The values in this table are calculated mean nearest-neighbour distance, density of states near the Fermi level and density for 11 crystals that contain titanium, obtained with LDA as implemented in Quantum ESPRESSO. Unlike the other columns, the mean atomic mass follows directly from each formula.

| crystal | mean nearest-neighbour distance (Å) | DOS within 0.2 eV of the Fermi level (states/eV per atom) | density (g/cm³) | mean atomic mass (u) |
|---|---|---|---|---|
| TiTaWMo (Cmm2) | 2.67 | 1.02 | 13.541 | 127 |
| TiSi2 (I4/mmm) | 2.59 | 0.76 | 4.229 | 35 |
| TiNbC (R3m) | 2.11 | 0.72 | 6.484 | 51 |
| Ti2N (rutile) | 2.04 | 0.48 | 5.166 | 37 |
| TiMoN2 (P6_3/mmc) | 2.12 | 0.39 | 7.553 | 43 |
| Ti3TaC4 (P-43m) | 2.02 | 0.37 | 6.047 | 47 |
| TiSi (Cmcm) | 2.44 | 0.36 | 4.454 | 38 |
| Ti2AlC (P6_3/mmc) | 2.27 | 0.33 | 4.211 | 34 |
| TiWSi4 (F222) | 2.49 | 0.33 | 7.168 | 57 |
| TiSi (Pnma) | 2.45 | 0.29 | 4.467 | 38 |
| BaTiS3 (cubic perovskite) | 2.55 | 0.26 | 4.450 | 56 |

Across the table, the density tends to be higher in crystals whose mean atomic mass is higher. BaTiS3 and Ti2N go against this tendency. The mean atomic mass of BaTiS3 is higher (56 u against 37 u), yet its density is lower: 4.450 g/cm³ against 5.166 g/cm³. The lower density of BaTiS3 compared with Ti2N comes from the room its atoms take up. Its volume per atom is 20.998 Å³ against 11.758 Å³, which more than offsets the heavier atoms of BaTiS3, since density is mass over volume per atom. The density is highest for TiTaWMo (13.541 g/cm³) and lowest for Ti2AlC (4.211 g/cm³).

LDA usually gives volumes slightly smaller than measured, and therefore densities slightly too high.